The table below lists 7 crystals of space group R-3m with their density, formation energy and Fermi velocity. All values were calculated with PBEsol in VASP 6.6.1.

```
crystal  density (g/cm³)  formation energy (eV/atom)  mean Fermi velocity (×10⁵ m/s)
Fe2CoNi              8.9                        0.05                             2.3
LuY                  7.6                        0.04                             3.4
TiTa3               14.1                        0.04                             4.0
ZrCdBi2              9.5                       -0.07                             6.3
TaWC2               15.2                       -0.24                             7.5
PtTe                11.9                       -0.35                             8.2
Hf2NO               14.1                       -2.18                             7.2
```

If you compare pairs of crystals, the one with the higher Fermi velocity mostly has the lower formation energy. Compare TaWC2 with Hf2NO: TaWC2 has a higher Fermi velocity (7.5 ×10⁵ m/s versus 7.2 ×10⁵ m/s), and still its formation energy of -0.24 eV/atom is higher than the -2.18 eV/atom of Hf2NO. Among these crystals, Fe2CoNi has the highest formation energy (0.05 eV/atom) and Hf2NO the lowest (-2.18 eV/atom).